## Mean nearest-neighbour distance, formation energy and density of crystals of four elements

I calculated mean nearest-neighbour distance, formation energy and density for 14 crystals of four elements with PBE+D3(BJ), using VASP 6.6.1. The results are collected in the table below. The mean atomic mass is given by the formula and was not part of the calculations.

| crystal | structure | mean nearest-neighbour distance (Å) | formation energy (eV/atom) | density (g/cm³) | mean atomic mass (u) |
|---|---|---|---|---|---|
| VW2MoS8 | Pmm2 | 2.38 | -0.970 | 6.248 | 64.3 |
| Ga2Tl2Se3S | P3m1 | 2.58 | -0.325 | 6.342 | 102.1 |
| Ti2TeSe2S | P-3m1 | 2.55 | -0.954 | 5.339 | 68.9 |
| As2IBrO2 | P4mm | 2.44 | -0.751 | 5.712 | 64.8 |
| NbW3Te4Se4 | Pm | 2.61 | -0.363 | 9.110 | 122.6 |
| LiBiH4O4 | P2/m | 1.23 | -1.206 | 4.801 | 28.4 |
| ZrHfBr7Cl | P1 | 2.53 | -1.676 | 4.521 | 86.4 |
| W3MoSe2S6 | Imm2 | 2.43 | -0.862 | 7.657 | 83.1 |
| VBiAs2Br2 | Pmm2 | 2.59 | -0.312 | 5.934 | 94.9 |
| HfPtTe2S2 | Pm | 2.53 | -0.748 | 8.312 | 115.5 |
| Rb2Na2Br2O | I4/mmm | 2.52 | -1.482 | 2.964 | 56.1 |
| TiSnTe2Se2 | Pm | 2.66 | -0.532 | 6.017 | 96.6 |
| TiW3Se2S6 | P3m1 | 2.43 | -0.919 | 7.242 | 79.1 |
| VWMo2Te8 | Pm | 2.71 | -0.227 | 8.396 | 120.6 |

As a rule, the mean nearest-neighbour distance is larger where the mean atomic mass is higher, though not in every case. An exception is HfPtTe2S2: its mean atomic mass (115.5 u) is higher than that of VBiAs2Br2 (94.9 u), yet its mean nearest-neighbour distance (2.53 Å) is smaller than that of VBiAs2Br2 (2.59 Å). The largest mean nearest-neighbour distance in the table belongs to VWMo2Te8 (2.71 Å), the smallest to LiBiH4O4 (1.23 Å).

Whether every crystal listed here can actually be made is not settled by calculations of this kind. Some are known only on paper.